**Defect formation energy and maximum shift of a host atom for a set of point defects in crystals that contain zirconium**

This table holds 6 point defects in crystals that contain zirconium. The defect formation energy and maximum shift of a host atom shown for each were calculated with r2SCAN in the unnamed plane-wave code.

```
crystal      crystal structure                                     defect  defect formation energy (eV)  max. shift of a host atom (Å)
Zr2Fe                   I4/mcm           H interstitial, cell of 25 atoms                          -0.4                            0.0
ZrHfC2                    R-3m        Zr-on-Hf antisite, cell of 28 atoms                           0.2                            0.0
ZrTa5C6                  P-3m1  C vacancy (site 1 of 3), cell of 47 atoms                           0.9                            0.0
Zr6Co4Si5Ge                 Cm          Si interstitial, cell of 49 atoms                           1.3                            0.5
ZrSi2                     Cmcm               Zr vacancy, cell of 53 atoms                           1.8                            0.2
ZrHfTiN3                  Imm2               Hf vacancy, cell of 29 atoms                           2.2                            0.2
```

As a rule, where the maximum shift of a host atom is larger, the defect formation energy is higher too. There are exceptions, such as the Si interstitial in Zr6Co4Si5Ge and the Hf vacancy in ZrHfTiN3: the Si interstitial in Zr6Co4Si5Ge has the larger maximum shift of a host atom (0.5 Å against 0.2 Å), yet its defect formation energy is lower (1.3 eV against 2.2 eV). The defect formation energy ranges from -0.4 eV for the H interstitial in Zr2Fe up to 2.2 eV for the Hf vacancy in ZrHfTiN3. I treat the defects as neutral and take the pure elements as the source and sink for exchanged atoms.